Table of mean nearest-neighbour distance and elastic constant C44 for crystals of the Cu3Au type

This table gives mean nearest-neighbour distance and elastic constant C44 for 11 crystals of the Cu3Au type, all values calculated with LDA in SIESTA 5.4.2.

```
crystal  mean nearest-neighbour distance (Å)  C44 (GPa)
Zn3Sb                                 2.8824        9.0
GaAu3                                 2.8583       26.5
Mg3Sn                                 3.1162       28.0
ZnAu3                                 2.8268       50.5
AgAu3                                 2.8639       57.3
ScSi3                                 2.7557       68.0
ScAl3                                 2.8511       79.6
TiZn3                                 2.6735      101.5
NiPd3                                 2.6551      102.4
NbZn3                                 2.6989      122.4
Ni3Pt                                 2.5183      158.9
```

Crystals with a larger mean nearest-neighbour distance generally have a lower elastic constant C44. The tendency does not hold for Mg3Sn and Zn3Sb: the mean nearest-neighbour distance of Mg3Sn is larger (3.1162 Å against 2.8824 Å), while its elastic constant C44 is higher (28.0 GPa against 9.0 GPa).